Computed density, mean nearest-neighbour distance and minimum direct gap of crystals of four elements

For 11 crystals of four elements we calculated the density, mean nearest-neighbour distance and minimum direct gap with PBEsol in VASP 6.6.1, and the table collects the results. The mean atomic mass is just the formula's atomic masses averaged, so it is not an output of the calculations.

| crystal | density (g/cm³) | mean atomic mass (u) | mean nearest-neighbour distance (Å) | minimum direct gap (eV) |
|---|---|---|---|---|
| CsSr2AsI2 (P-6m2) | 4.459 | 106 | 3.346 | 0.60 |
| KNa4CuSb2 (R-3m) | 3.256 | 55 | 2.946 | 0.97 |
| NaInCd2Se4 (I-42m) | 4.816 | 85 | 2.631 | 0.90 |
| Al3InAs2P2 (R3m) | 3.699 | 51 | 2.416 | 1.65 |
| Ba3Hf2SnO9 (P-3m1) | 8.012 | 69 | 2.242 | 4.50 |
| BaZr2SnO6 (Pmm2) | 6.089 | 53 | 2.156 | 2.96 |
| Zr2SnPb3O9 (Cm) | 8.267 | 71 | 2.112 | 2.98 |
| ScAl6GaN8 (C2/m) | 4.553 | 24 | 2.012 | 2.83 |
| ZrTi2GeO8 (P-4m2) | 5.330 | 32 | 1.921 | 1.82 |
| YScAg2H8 (I-4) | 5.019 | 30 | 1.885 | 0.88 |
| CaTi4P6O24 (R-3) | 2.933 | 23 | 1.602 | 2.93 |

In general, a higher mean atomic mass comes with a larger mean nearest-neighbour distance in this table, with some exceptions. Not every pair fits. For Zr2SnPb3O9 the mean atomic mass is 71 u and for Al3InAs2P2 it is 51 u, so Zr2SnPb3O9 is ahead there. Its mean nearest-neighbour distance, however, is smaller: 2.112 Å for Zr2SnPb3O9, 2.416 Å for Al3InAs2P2. If you scan the mean nearest-neighbour distance column, the top value belongs to CsSr2AsI2 with 3.346 Å and the bottom value to CaTi4P6O24 with 1.602 Å.